**Table of mean nearest-neighbour distance, c-axis Drude plasma energy and product of resistivity and mean free path for crystals of two elements**

The mean nearest-neighbour distance, c-axis Drude plasma energy and product of resistivity and mean free path shown here for 13 crystals of two elements come from r2SCAN calculations run in the unnamed plane-wave code.

```
crystal  structure  mean nearest-neighbour distance (Å)  c-axis Drude plasma energy (eV)  resistivity × mean free path (×10⁻¹⁶ Ω m²)
V3Mo        P4/mmm                                2.617                              7.6                                       4.439
Re2W3         R-3m                                2.692                              7.6                                       6.319
NbMo2       P4/mmm                                2.757                              7.2                                       7.574
Ta2Re3        R-3m                                2.730                              6.2                                       9.211
Sn2O     CdI2 type                                2.482                              4.9                                       9.562
W2Si3       I4/mmm                                2.600                              4.9                                       9.578
CdAg2         R-3m                                2.919                              8.6                                      10.204
Ag2O     CdI2 type                                2.312                              4.6                                      11.386
Zr2Ga       I4/mcm                                2.827                              5.0                                      12.273
TiAl2       I4/mmm                                2.789                              4.3                                      12.608
NbNi3       I4/mmm                                2.550                              3.6                                      13.346
Ti2O     CdI2 type                                2.139                              4.8                                      16.236
TiO          P-62m                                2.008                              1.9                                      54.233
```

At 8.6 eV, the c-axis Drude plasma energy of CdAg2 is the highest c-axis Drude plasma energy here. The lowest c-axis Drude plasma energy is that of TiO, at 1.9 eV. There is a general tendency here: the c-axis Drude plasma energy is mostly lower where the product of resistivity and mean free path is larger. Compare CdAg2 with NbMo2. Although the product of resistivity and mean free path of CdAg2 is larger (10.204 ×10⁻¹⁶ Ω m² against 7.574 ×10⁻¹⁶ Ω m²), its c-axis Drude plasma energy is higher, at 8.6 eV against 7.2 eV. The mean c-axis Drude plasma energy is 3.7 eV across the 3 crystals that contain titanium, compared with 6.0 eV across the others.